**Summary of computed Young's modulus, elastic constant C12 and elastic constant C13 for crystals of space group P-3m1**

Calculations with PET-OMat-S, carried out in UPET, gave the Young's modulus, elastic constant C12 and elastic constant C13 of 8 crystals of space group P-3m1 shown in the table. The mean atomic mass column was determined from the composition alone and did not depend on the calculations.

```
crystal   mean atomic mass (u)  Young's modulus (GPa)  C12 (GPa)  C13 (GPa)
Sn3SeS2                   83.2                  62.32         32      44.20
Co3Ni2                    58.8                 227.45        112      81.28
Zr4Sn2CN                  78.5                 179.24         89      83.72
Co6Ir                     78.0                 258.62        124      91.77
Ti4Sn2CN                  56.9                 196.05         72      92.35
Hf4Sn2CN                 122.2                 196.39         92     102.49
Ta2NbCo9                  82.1                 296.93        139     111.21
Ni3RuSi2                  55.6                 181.55        203     130.49
```

A tendency was seen for the elastic constant C12 to be higher in crystals with a higher elastic constant C13. For Ti4Sn2CN and Co3Ni2, the relation was reversed: Ti4Sn2CN had the higher elastic constant C13 (92.35 GPa, compared with 81.28 GPa), yet its elastic constant C12 (72 GPa) was lower than that of Co3Ni2 (112 GPa). Hf4Sn2CN and Co6Ir were also an exception: Hf4Sn2CN had the higher elastic constant C13 (102.49 GPa against 91.77 GPa), yet its elastic constant C12 was lower than that of Co6Ir (92 GPa against 124 GPa). For the 4 crystals that contain tin, the elastic constant C13 averaged 80.69 GPa. The other crystals averaged 103.69 GPa.

These calculations did not establish whether every crystal listed can be synthesised. Some are known only as hypothetical structures.